Calculations with HSEsol in VASP gave the minimum direct gaps listed here for 9 crystals that contain antimony. Before these calculations, all structures had been relaxed with rev-vdW-DF2. The column of mean atomic mass is derived from the formula alone and involves no calculation.

| crystal | structure | mean atomic mass (u) | minimum direct gap (eV) |
|---|---|---|---|
| Ge2BiSbTe5 | P3m1 | 123.8 | 0.7 |
| YGeSb3Te7 | P3m1 | 118.3 | 0.6 |
| Sc2GeSb2Te7 | P-3m1 | 108.3 | 0.8 |
| GeBiSbSe4 | R3m | 102.8 | 0.3 |
| In3GeSbSe7 | P3m1 | 91.0 | 1.0 |
| GeSb2Te2S2 | R3m | 90.8 | 0.4 |
| Sc2GeSb2Se7 | P-3m1 | 79.9 | 0.7 |
| Ge2Sb2S5 | P-3m1 | 61.0 | 0.6 |
| GaGe2SbS5 | P3m1 | 55.2 | 0.8 |

Sorting the crystals by minimum direct gap reveals no clear pattern in the mean atomic mass. The minimum direct gap is largest for In3GeSbSe7 (1.0 eV) and smallest for GeBiSbSe4 (0.3 eV).